**Table of lattice parameter c, lattice parameter b and effective hole mass: crystals of space group Pmmm that contain oxygen**

This entry records lattice parameter c, lattice parameter b and effective hole mass for 11 crystals of space group Pmmm that contain oxygen. None of the values are measured: each comes from a PBEsol calculation in Quantum ESPRESSO.

| crystal | c (Å) | b (Å) | hole mass (mₑ) |
|---|---|---|---|
| SrHfTiPbO6 | 5.66 | 5.63 | 0.49 |
| ZrHf2SnO8 | 6.83 | 6.80 | 1.84 |
| Zr2SiGeO8 | 6.64 | 6.51 | 2.39 |
| SrTiSnPbO6 | 5.64 | 5.62 | 0.58 |
| SiGeSn2O8 | 6.54 | 6.41 | 1.68 |
| TiSi2SnO8 | 6.37 | 6.30 | 1.66 |
| BaSrTiSnO6 | 5.68 | 5.66 | 1.10 |
| Ti2SiSnO8 | 6.51 | 6.45 | 1.88 |
| TiSiO4 | 6.29 | 6.26 | 2.00 |
| Si3GeO8 | 6.04 | 6.01 | 1.26 |
| Si2GeSnO8 | 6.30 | 6.19 | 1.35 |

The effective hole mass is largest for Zr2SiGeO8 (2.39 mₑ) and smallest for SrHfTiPbO6 (0.49 mₑ). Lattice parameter b and effective hole mass broadly go together here: a larger lattice parameter b usually comes with a larger effective hole mass.

It does not hold for ZrHf2SnO8 against TiSiO4: lattice parameter b 6.80 Å against 6.26 Å, but effective hole mass 1.84 mₑ against 2.00 mₑ, so the effective hole mass of ZrHf2SnO8 is smaller. Of the crystals listed, 3 contain strontium. Their mean effective hole mass is 0.72 mₑ, whilst the others come to 1.76 mₑ.